### Computed values: density, volume per atom and formation energy of crystals that contain gallium

The table covers 14 crystals that contain gallium. Its columns give the density, volume per atom and formation energy, computed with PBEsol in VASP 6.6.1. One column is different: the mean atomic mass is taken from the formula, not from the calculations.

| crystal | structure | mean atomic mass (u) | density (g/cm³) | volume per atom (Å³) | formation energy (eV/atom) |
|---|---|---|---|---|---|
| Sr3NbGaO7 | I4mm | 44.79 | 5.54 | 13.419 | −2.802 |
| Ga2BAs2P | Imm2 | 55.18 | 4.98 | 18.407 | −0.147 |
| Ga2InAs2N | P3m1 | 69.69 | 5.68 | 20.364 | 0.004 |
| AlGaO3 | R32 | 28.94 | 5.25 | 9.146 | −2.542 |
| Ti4Al3Ga | Cmmm | 42.77 | 4.56 | 15.579 | −0.443 |
| YGaIn2O6 | R3 | 48.43 | 6.56 | 12.250 | −2.204 |
| YGa2N3 | Cmc2_1 | 45.06 | 5.71 | 13.093 | −0.930 |
| Ga4B2Sb3As3 | P3m1 | 74.21 | 5.49 | 22.433 | 0.202 |
| LaGaO3 | Imma | 51.33 | 7.28 | 11.709 | −2.812 |
| Ga6PN5 | P3m1 | 43.28 | 5.71 | 12.596 | −0.449 |
| Al2Ga5Sb3As4 | R3m | 76.25 | 5.00 | 25.330 | −0.209 |
| Ga3Fe3N4Cl4 | Imm2 | 41.04 | 4.73 | 14.403 | −0.278 |
| Ga3SbAsP | Pmm2 | 72.80 | 5.12 | 23.591 | −0.229 |
| GaInBSb3 | Imm2 | 93.44 | 5.86 | 26.494 | 0.236 |

The largest volume per atom belongs to GaInBSb3, with 26.494 Å³. The smallest volume per atom belongs to AlGaO3, with 9.146 Å³. Compare the formation energy with the volume per atom. In most cases the crystal whose formation energy is higher also has the larger volume per atom. Ga2BAs2P and Ga3SbAsP break the pattern. With −0.147 eV/atom against −0.229 eV/atom, Ga2BAs2P has the higher formation energy. Its volume per atom of 18.407 Å³ is smaller than the 23.591 Å³ of Ga3SbAsP. For the 4 crystals that contain antimony, the volume per atom averages 24.462 Å³. For all the others it averages 14.097 Å³.